The table lists the distance to the site's neighbours, density of states near the Fermi level and change in volume per atom of 9 point defects in crystals that contain palladium, calculated with PBE in VASP 6.6.1.

| crystal | crystal structure | defect | mean distance to neighbours (Å) | DOS within 0.4 eV of the Fermi level (states/eV per atom) | change in volume (%) |
|---|---|---|---|---|---|
| SrPd2AsP | P4mm | 25% K | 3.3683 | 0.40 | -0.02 |
| In2Pd2Bi | P3m1 | 25% Pb | 2.9253 | 0.46 | 3.05 |
| AuPd | R-3m | Cu-doped, cell of 32 atoms | 2.8344 | 0.62 | -0.46 |
| PdBi | NiAs type | 25% Sb | 2.8233 | 0.50 | -2.33 |
| Ni3PdSi2Ge2 | Pm | 25% Bi | 2.8033 | 0.37 | 6.38 |
| FePd3 | Cu3Au type | 12.5% Mn | 2.7686 | 0.97 | 0.21 |
| Pd2Ir | CdI2 type | Co-doped, cell of 27 atoms | 2.7312 | 1.51 | -0.62 |
| SrZrGa4Pd4 | P4mm | Ag-doped, cell of 30 atoms | 2.6926 | 0.59 | 0.71 |
| NiPd | P-3m1 | 8.33% Cu | 2.6815 | 1.47 | -1.10 |

Density of states near the Fermi level ranges from 0.37 states/eV per atom for Ni3PdSi2Ge2 with 25% Bi to 1.51 states/eV per atom for Co-doped Pd2Ir. Where the density of states near the Fermi level is higher, the distance to the site's neighbours is mostly smaller. Compare In2Pd2Bi with 25% Pb with Ni3PdSi2Ge2 with 25% Bi: density of states near the Fermi level 0.46 states/eV per atom against 0.37 states/eV per atom, distance to the site's neighbours 2.9253 Å against 2.8033 Å. The density of states near the Fermi level of In2Pd2Bi with 25% Pb is higher, yet its distance to the site's neighbours is larger.